We ran PW91 in SIESTA 5.4.2 on 11 crystals of two elements. What came out is the elastic constant C44, minimum direct gap and Debye temperature you see in the table.

| crystal | C44 (GPa) | minimum direct gap (eV) | elastic Debye temperature (K) |
|---|---|---|---|
| Li3P (Fm-3m) | 61.45 | 3.05 | 660 |
| Mg3P2 (P-3m1) | 31.31 | 1.69 | 432 |
| Si3Ge5 (P-43m) | 64.26 | 0.60 | 420 |
| KF (rock salt) | 14.42 | 6.05 | 331 |
| HfO2 (I4_1/amd) | 18.77 | 4.57 | 316 |
| InP (wurtzite) | 26.21 | 0.51 | 290 |
| MgTe (rock salt) | 28.58 | 2.03 | 282 |
| RbF (rock salt) | 14.22 | 5.65 | 251 |
| CdS (zinc blende) | 24.91 | 1.15 | 218 |
| CsF (rock salt) | 9.47 | 5.70 | 174 |
| SrI2 (fluorite) | 3.46 | 3.43 | 126 |

Put the Debye temperature next to the elastic constant C44. Mostly, when one goes up, so does the other. The trend isn't perfect. Compare KF with MgTe. Debye temperature: 331 K and 282 K. Elastic constant C44: 14.42 GPa and 28.58 GPa. So KF has the higher Debye temperature, but its elastic constant C44 is lower.